We consider here 7 crystals of space group P3m1 that contain selenium, whose density, effective hole mass, formation energy and volume per atom were computed with PBEsol in GPAW and are listed in the table that follows.

| crystal | density (g/cm³) | hole mass (mₑ) | formation energy (eV/atom) | volume per atom (Å³) |
|---|---|---|---|---|
| MgPbSeS | 4.74 | 0.588 | -0.76 | 30.0 |
| BePbSeS | 5.71 | 0.424 | -0.49 | 23.8 |
| Zn6TeSe3S2 | 5.14 | 0.278 | -0.64 | 22.1 |
| MgZnCd4Te4Se2 | 5.48 | 0.196 | -0.53 | 30.5 |
| NaAsTeSe | 3.83 | 0.180 | -0.19 | 33.0 |
| NaBiTeSe | 5.26 | 0.137 | -0.40 | 34.6 |
| NaSbTeSe | 4.36 | 0.083 | -0.32 | 33.5 |

No crystal in the table exceeds MgPbSeS in effective hole mass (0.588 mₑ), and none falls below NaSbTeSe (0.083 mₑ). The volume per atom and the effective hole mass broadly move in opposite directions: where the one is larger, the other is usually smaller. Compare MgPbSeS with Zn6TeSe3S2: the volume per atom is larger for MgPbSeS (30.0 Å³, against 22.1 Å³), whereas the effective hole mass is larger (0.588 mₑ, against 0.278 mₑ). Those crystals that contain sulfur, 3 in number, average 0.430 mₑ in effective hole mass, whereas the rest average 0.149 mₑ. Replacing one element by the one below it in the same group does not change the effective hole mass in a consistent direction, as the series NaAsTeSe 0.180 mₑ, NaSbTeSe 0.083 mₑ, NaBiTeSe 0.137 mₑ shows. Although the volume per atom of MgPbSeS, 30.0 Å³, is close to that of MgZnCd4Te4Se2, 30.5 Å³, their effective hole masses differ markedly, at 0.588 mₑ and 0.196 mₑ.